Below are the minimum direct gap, density and effective hole mass of 13 crystals of three elements, as calculated using PBE+D3(BJ) in VASP.

```
crystal     structure  minimum direct gap (eV)  density (g/cm³)  hole mass (mₑ)
MgZnO2          P-4m2                    1.962             4.22            0.82
HfSnSe4          C2/m                    0.726             6.75            0.35
Ga4As3P            Cm                    0.721             5.01            0.11
Zn4S3O             Cm                    0.792             4.44            0.39
NbGaO4           P2/m                    2.668             5.02            1.32
GaAsP2             Cm                    0.616             4.51            0.27
AlPSe4           I222                    1.296             3.88            1.16
K2NaCl3        I4/mmm                    5.024             2.06            1.87
AlBP2           P-4m2                    0.702             2.66            0.32
SnSeS              P1                    0.965             5.28            0.65
Bi5Sb3Se12         Pm                    0.898             7.24            2.39
TaReS4             Pm                    1.377             7.79            0.74
In2PI             R3m                    1.179             4.76            0.50
```

There is a general tendency for the effective hole mass to be larger where the minimum direct gap is larger. This does not hold for every pair. MgZnO2 has the larger minimum direct gap (1.962 eV against 0.898 eV for Bi5Sb3Se12), yet its effective hole mass is smaller: 0.82 mₑ against 2.39 mₑ. The 5 crystals that contain phosphorus have a mean effective hole mass of 0.47 mₑ, against 1.07 mₑ for the remainder.